Films that contain titanium: calculated work function and density of states near the Fermi level

Calculations with SIESTA 5.4.2 at the PBE level supply the work function and density of states near the Fermi level of the 6 films that contain titanium assembled in the table. Structural relaxation preceded the calculations and was performed with PBEsol.

| crystal | crystal structure | film | work function (eV) | DOS within 0.2 eV of the Fermi level (states/eV per atom) |
|---|---|---|---|---|
| TiC(110) | rock salt | 7.6 Å | 3.8 | 0.426 |
| TiSi(100) | Pnma | 12.9 Å | 2.6 | 0.501 |
| ZrTiVN3(11-20) | P3m1 | 6.1 Å | 2.8 | 0.510 |
| TiMo5(100) | P2/m | 5.5 Å | 3.3 | 1.173 |
| TiNb(110) | I4_1/amd | 4.6 Å | 3.9 | 1.355 |
| Ti2Ni(111) | antifluorite | 13.3 Å | 2.3 | 1.649 |

The work functions do not follow the densities of states near the Fermi level in any recognisable way across these crystals. Of the crystals in the table, TiNb(110) has the largest work function, at 3.9 eV, while Ti2Ni(111) has the smallest, at 2.3 eV.